### Crystals of space group I4/mmm compared by band gaps

Calculations with G0W0@PBE in VASP provided the band gaps of 10 crystals of space group I4/mmm, which are summarized in the table below. The crystal structures used here had been relaxed beforehand with PBEsol. The mean atomic mass listed in the table is not a calculated result. It follows directly from the chemical formula.

\begin{tabular}{lrr}
\hline
crystal & mean atomic mass (u) & band gap (eV) \\
\hline
Li3BrCl2 & 29 & 8.194 \\
Na3BrCl2 & 37 & 7.474 \\
Al2TlAgF8 & 43 & 5.743 \\
Mg2ZnO3 & 27 & 4.351 \\
BaO2 & 56 & 3.896 \\
SrC2 & 37 & 3.359 \\
CaC2 & 21 & 2.994 \\
Y2TeO2 & 67 & 2.077 \\
YSc2InN4 & 44 & 1.591 \\
TiSi2O6 & 22 & 1.474 \\
\hline
\end{tabular}

The band gap ranges from 1.474 eV for TiSi2O6 to 8.194 eV for Li3BrCl2. The mean atomic mass does not follow the band gap in any evident way for this set of crystals.